Calculations with PBE, performed in CP2K 2026.2, provide the net spin moment per atom and work function of the 6 sheets that contain vanadium tabulated below. The underlying structures are those obtained from an earlier relaxation with PBEsol.

| crystal | net moment per atom (μB) | work function (eV) |
|---|---|---|
| VSnSeS3 | 0.135 | 5.73 |
| VSnS4 | 0.129 | 6.06 |
| VSnSe3S | 0.144 | 5.46 |
| HfVSe4 | 0.195 | 5.46 |
| VBiSb2Br2 | 0.236 | 5.22 |
| VSnSe2S2 | 0.156 | 5.62 |

The crystals VBiSb2Br2 and VSnS4 mark the two ends of the range in net spin moment per atom, with 0.236 μB and 0.129 μB, respectively. Crystals with a larger work function tend to have a smaller net spin moment per atom, although the relation is not strict. Against this tendency, VSnSe2S2 has a larger work function than VSnSe3S (5.62 eV and 5.46 eV) but a larger net spin moment per atom (0.156 μB and 0.144 μB).